### Crystals of space group P-4m2: mean nearest-neighbour distance and density

Below are 13 crystals of space group P-4m2. Their mean nearest-neighbour distance and density were calculated using WC as implemented in SIESTA 5.4.2. The mean atomic mass is not a calculated result but follows from the formula.

| crystal | mean nearest-neighbour distance (Å) | mean atomic mass (u) | density (g/cm³) |
|---|---|---|---|
| GaInN2 | 2.03 | 53.1 | 6.482 |
| In2PN | 2.31 | 68.7 | 5.563 |
| Li2FeCoP2 | 2.33 | 31.8 | 4.077 |
| Li2MnCoP2 | 2.35 | 31.6 | 3.957 |
| TlCuS2 | 2.37 | 83.0 | 6.182 |
| GaInP2 | 2.43 | 61.6 | 4.427 |
| Si2GeSn | 2.49 | 61.9 | 4.186 |
| Cu3PtAs2 | 2.49 | 89.3 | 10.007 |
| MgHgS2 | 2.49 | 72.3 | 4.910 |
| GaInAs2 | 2.53 | 83.6 | 5.343 |
| AlInSbP | 2.55 | 73.6 | 4.457 |
| TlCuTe2 | 2.67 | 130.8 | 6.867 |
| GaInSb2 | 2.72 | 107.0 | 5.534 |

GaInSb2 has the largest mean nearest-neighbour distance in the table (2.72 Å), and GaInN2 the smallest mean nearest-neighbour distance (2.03 Å). The mean nearest-neighbour distance generally follows the mean atomic mass: where one is higher, the other is usually larger. The tendency does not hold for TlCuS2 against Si2GeSn: the mean atomic mass is higher for TlCuS2 (83.0 u against 61.9 u), whereas its mean nearest-neighbour distance is smaller (2.37 Å against 2.49 Å). Likewise, Cu3PtAs2 has a higher mean atomic mass than AlInSbP (89.3 u and 73.6 u respectively), although the mean nearest-neighbour distance of Cu3PtAs2, 2.49 Å, is smaller than that of AlInSbP, 2.55 Å.